### Calculated band gaps for crystals of space group Pmm2 that contain tin

Calculated values of band gaps are given for 10 crystals of space group Pmm2 that contain tin. The calculations used PBEsol in GPAW 26.7.0. Before the calculations, the structures were relaxed using PBE. The mean atomic mass is fixed by the formula and does not depend on the calculations.

\begin{tabular}{lrr}
\hline
crystal & band gap (eV) & mean atomic mass (u) \\
\hline
Si2GeSn & 0.000 & 61.9 \\
GaCuAg5Sn & 0.000 & 98.9 \\
MgCd2SnSe4 & 0.806 & 85.5 \\
CuAgSnBi & 0.000 & 124.8 \\
NiCuSnBi & 0.000 & 112.5 \\
ZrHf2SnO8 & 2.381 & 57.9 \\
MgCd2SnO4 & 0.828 & 54.0 \\
MgCd2SnS4 & 1.090 & 62.0 \\
Si4Sn3C & 0.000 & 60.1 \\
ZrTiSn2O6 & 1.759 & 47.3 \\
\hline
\end{tabular}

The band gap and the mean atomic mass broadly run in opposite directions: crystals with a larger band gap generally have a lower mean atomic mass. MgCd2SnSe4 and Si4Sn3C run against this: MgCd2SnSe4 has the larger band gap (0.806 eV against 0.000 eV), yet its mean atomic mass is higher, 85.5 u against 60.1 u. With one element replaced by the next one down its group each time, the band gap changes direction along the way: MgCd2SnO4 0.828 eV, MgCd2SnS4 1.090 eV, MgCd2SnSe4 0.806 eV. Splitting the table, the 3 crystals that contain oxygen give a mean band gap of 1.656 eV, and the rest give 0.271 eV.